**A table of films that contain thallium with their mean nearest-neighbour distance, band gap and surface energy**

The following table gives the calculated mean nearest-neighbour distance, band gap and surface energy for each of 15 films that contain thallium. All values were obtained with r2SCAN in the unnamed plane-wave code.

| crystal | crystal structure | film | mean nearest-neighbour distance (Å) | band gap (eV) | surface energy (J/m²) |
|---|---|---|---|---|---|
| Cs4TlCl5(110) | I4 | 22.7 Å | 3.2905 | 4.590 | 0.17 |
| TlPbI3(110) | Cmcm | 17.5 Å | 3.1909 | 2.707 | 0.17 |
| Cs2TlMoF6(110) | Fm-3m | 6.8 Å | 2.2723 | 1.997 | 0.20 |
| TlBi(110) | zinc blende | 4.8 Å | 2.9578 | 0.485 | 0.20 |
| InTlS2(100) | I4/mcm | 15.5 Å | 2.6954 | 1.387 | 0.21 |
| VTlO3(010) | Pbcm | 21.9 Å | 1.9022 | 3.033 | 0.25 |
| TlAgTe(010) | Pnma | 9.7 Å | 2.8947 | 1.236 | 0.28 |
| TlAgSe(010) | Pnma | 9.2 Å | 2.7525 | 1.541 | 0.29 |
| TlCu2Se2(100) | I4/mmm | 3.8 Å | 2.4808 | 0.000 | 0.30 |
| TlBiTe2(10-10) | R-3m | 7.9 Å | 3.0142 | 0.205 | 0.32 |
| TlNi2S2(101) | I4/mmm | 7.1 Å | 2.2995 | 0.000 | 0.41 |
| VTl2CS(11-20) | P-6m2 | 3.5 Å | 2.2903 | 0.689 | 0.63 |
| ThTl3(111) | Cu3Au type | 11.0 Å | 3.2854 | 0.000 | 0.67 |
| ScTlS2(11-20) | P6_3/mmc | 5.6 Å | 2.6038 | 1.606 | 0.69 |
| MgTiTlAg(110) | F-43m | 12.0 Å | 2.8380 | 0.000 | 0.90 |

In most cases, the crystals whose surface energy is higher are those whose band gap is smaller. The tendency does not hold in every case. Compare ScTlS2(11-20) and TlBi(110): the former has the higher surface energy (0.69 J/m² against 0.20 J/m²), but its band gap is larger (1.606 eV against 0.485 eV).